Calculations with PET-OMAD-S in UPET 0.3.1 provide the shear modulus and longitudinal speed of sound of 9 crystals of space group Pmc2_1, which are given in the table below. The column with the mean atomic mass requires no calculation, since it is determined by the formula alone.

| crystal | mean atomic mass (u) | shear modulus (GPa) | longitudinal speed of sound (km/s) |
|---|---|---|---|
| Zn3MoN4 | 43.5 | 49.5 | 5.6 |
| GaInN2 | 53.1 | 71.8 | 6.1 |
| WSnO5 | 54.6 | 29.4 | 3.5 |
| Nb3BC | 60.3 | 155.4 | 7.3 |
| Al2SbAs | 62.7 | 30.3 | 4.9 |
| HfWO5 | 63.2 | 35.7 | 3.8 |
| AlTlPN | 69.1 | 40.0 | 4.8 |
| GaAlSb2 | 85.1 | 26.5 | 4.1 |
| PdPtGe2 | 111.7 | 50.7 | 4.3 |

In general, a higher shear modulus goes together with a higher longitudinal speed of sound. Not every pair follows this pattern. For PdPtGe2 the shear modulus is 50.7 GPa and for Al2SbAs it is 30.3 GPa, so PdPtGe2 has the higher shear modulus, yet the longitudinal speed of sound of PdPtGe2, 4.3 km/s, is lower than the 4.9 km/s of Al2SbAs. The shear modulus is highest for Nb3BC, at 155.4 GPa, and lowest for GaAlSb2, at 26.5 GPa.